Calculated basal-plane Drude plasma energy, mean nearest-neighbour distance and c-axis product of resistivity and mean free path of crystals that contain ruthenium

We calculated the basal-plane Drude plasma energy, mean nearest-neighbour distance and c-axis product of resistivity and mean free path of 9 crystals that contain ruthenium with PBE. The calculations used VASP 6.6.1. The table gives the results.

| crystal | structure | basal-plane Drude plasma energy (eV) | mean nearest-neighbour distance (Å) | c-axis product of resistivity and mean free path (×10⁻¹⁶ Ω m²) |
|---|---|---|---|---|
| BaRu2 | P6/mmm | 4.625 | 2.776 | 24.85 |
| TiTaRu2 | P4/mmm | 4.465 | 2.689 | 8.34 |
| TaAl2Ru3 | P4/mmm | 4.865 | 2.644 | 13.80 |
| NbAl2Ru3 | P-3m1 | 3.766 | 2.621 | 17.55 |
| Al3Rh2Ru | P-3m1 | 5.421 | 2.591 | 18.22 |
| NiRu | P3m1 | 5.883 | 2.541 | 8.36 |
| CoNiRu | P3m1 | 6.800 | 2.522 | 9.31 |
| Co2AgRu | P3m1 | 5.879 | 2.513 | 16.86 |
| CoCuRu | I4mm | 5.557 | 2.503 | 9.75 |

The mean nearest-neighbour distance ranges from 2.503 Å for CoCuRu to 2.776 Å for BaRu2. In most cases, a higher basal-plane Drude plasma energy goes with a smaller mean nearest-neighbour distance. An exception is BaRu2. Its basal-plane Drude plasma energy of 4.625 eV is higher than the 3.766 eV of NbAl2Ru3. Its mean nearest-neighbour distance of 2.776 Å is larger than the 2.621 Å of NbAl2Ru3.